This table contains the minimum direct gap and ionisation energy of 6 films with (010) faces. All values were obtained from calculations with PBE in GPAW with local orbitals. The crystal structures used in these calculations had previously been relaxed with PBEsol.

\begin{tabular}{lrrrr}
\hline
crystal & crystal structure & film & minimum direct gap (eV) & ionisation energy (eV) \\
\hline
OsSbSe(010) & P2\_1/c & 6.3 Å & 0.348 & 4.65 \\
Si2GeN4(010) & P2\_1/m & 4.4 Å & 0.767 & 5.75 \\
Na2Zn2S3(010) & P2\_1/c & 7.1 Å & 2.437 & 4.85 \\
Sc2TiSiO7(010) & Cm & 13.0 Å & 3.730 & 6.24 \\
ZrHfO4(010) & Pmmn & 7.1 Å & 3.428 & 5.90 \\
Cu2BrCl(010) & Pmc2\_1 & 6.6 Å & 1.352 & 4.49 \\
\hline
\end{tabular}

The highest ionisation energy in the table belongs to Sc2TiSiO7(010), at 6.24 eV, while the lowest is that of Cu2BrCl(010), at 4.49 eV. In most cases, a higher ionisation energy is accompanied by a larger minimum direct gap. The tendency does not hold for OsSbSe(010) and Cu2BrCl(010). The ionisation energy is 4.65 eV for OsSbSe(010) and 4.49 eV for Cu2BrCl(010), but the minimum direct gap of OsSbSe(010), 0.348 eV, is smaller than the 1.352 eV of Cu2BrCl(010).